The table lists the maximum zone-centre phonon frequency without LO shift, minimum optical phonon frequency and band gap of 9 crystals of space group P3m1 that contain sulfur. All values were calculated with PBEsol in SIESTA.

| crystal | max. phonon at Γ, no LO shift (cm⁻¹) | min. optical phonon at Γ (cm⁻¹) | band gap (eV) |
|---|---|---|---|
| Hg2SeS | 255.8 | 14.40 | 0.00 |
| Hg4Se3S | 262.4 | 15.69 | 0.00 |
| InCuSeS | 280.4 | 35.75 | 0.00 |
| Cd4Se3S | 280.8 | 26.64 | 0.72 |
| Zn3CdTeS3 | 341.3 | 34.63 | 0.23 |
| ZnHg2S3 | 349.4 | 23.31 | 0.22 |
| ScAgS2 | 364.1 | 65.48 | 1.33 |
| Mg3CdTeS3 | 374.3 | 37.17 | 0.97 |
| Ga2CS | 625.7 | 98.83 | 1.15 |

Crystals with a higher maximum zone-centre phonon frequency without LO shift mostly have a larger band gap as well. This is a trend, not a strict rule. ZnHg2S3 and Cd4Se3S go against this trend. The maximum zone-centre phonon frequency without LO shift of ZnHg2S3 is higher (349.4 cm⁻¹ against 280.8 cm⁻¹). But its band gap is smaller (0.22 eV against 0.72 eV). For maximum zone-centre phonon frequency without LO shift, InCuSeS and Cd4Se3S are almost equal (280.4 cm⁻¹ and 280.8 cm⁻¹). For band gap, they are clearly apart (0.00 eV and 0.72 eV).